# Crystals that contain hydrogen compared by volume per atom and density

We calculated the volume per atom and density of 8 crystals that contain hydrogen with PBE+D3(BJ) in VASP, and the results are listed below. Unlike the other columns, the mean atomic mass needs no calculation: it comes straight from the formula.

\begin{tabular}{lrrr}
\hline
crystal & volume per atom (Å³) & mean atomic mass (u) & density (g/cm³) \\
\hline
MgH2O2 (P-3m1) & 7.86 & 11.66 & 2.46 \\
H7C2SN (Cc) & 9.37 & 7.01 & 1.24 \\
MgH2 (P4\_2/mnm) & 9.76 & 8.77 & 1.49 \\
MgH2 (rutile) & 9.76 & 8.77 & 1.49 \\
AgH8O4F (P1) & 11.71 & 14.21 & 2.01 \\
H2SeBr (P4/mmm) & 14.00 & 40.22 & 4.77 \\
HSe (P3\_121) & 14.13 & 39.99 & 4.70 \\
Mg12H (P1) & 21.47 & 22.51 & 1.74 \\
\hline
\end{tabular}

The density and the mean atomic mass mostly go up together in this table: a higher density usually comes with a higher mean atomic mass. Not all crystals follow this pattern. The density is higher for MgH2O2 (2.46 g/cm³) than for Mg12H (1.74 g/cm³), whereas the mean atomic mass of MgH2O2 (11.66 u) is lower than that of Mg12H (22.51 u). Mg12H has heavier atoms than MgH2O2, but they also take up more room, 21.47 Å³ per atom compared with 7.86 Å³. Density is mean atomic mass over volume per atom, so this larger volume is what makes Mg12H the less dense crystal. Of all the crystals in the table, H2SeBr has the highest density at 4.77 g/cm³, while H7C2SN has the lowest density at 1.24 g/cm³. Taking the 4 crystals that contain magnesium on their own, their density averages 1.79 g/cm³. For the remaining crystals the mean is 3.18 g/cm³.